Calculated lattice parameter a and lattice parameter b of crystals of space group Pmn2_1 that contain phosphorus

This table contains lattice parameter a and lattice parameter b of 7 crystals of space group Pmn2_1 that contain phosphorus. The values come from PBE calculations run in the unnamed plane-wave code.

```
crystal,a (Å),b (Å)
OsBiP,3.16,5.7626
OsAsP,3.00,5.3096
GaInP2,4.04,8.1267
GaAlP2,3.90,7.7889
WBiP,3.16,6.5418
Ru2SbP,3.14,6.4668
OsSbP,3.10,5.5975
```

Lattice parameter b and lattice parameter a tend to move together here. Crystals with a larger lattice parameter b mostly show a larger lattice parameter a. Compared with OsBiP, Ru2SbP has a larger lattice parameter b (6.4668 Å against 5.7626 Å) but a smaller lattice parameter a (3.14 Å against 3.16 Å), contrary to the tendency. The mean lattice parameter b is 5.5566 Å among the 3 crystals that contain osmium and 7.2310 Å among the rest. GaInP2 has the largest lattice parameter b, at 8.1267 Å. OsAsP has the smallest, at 5.3096 Å.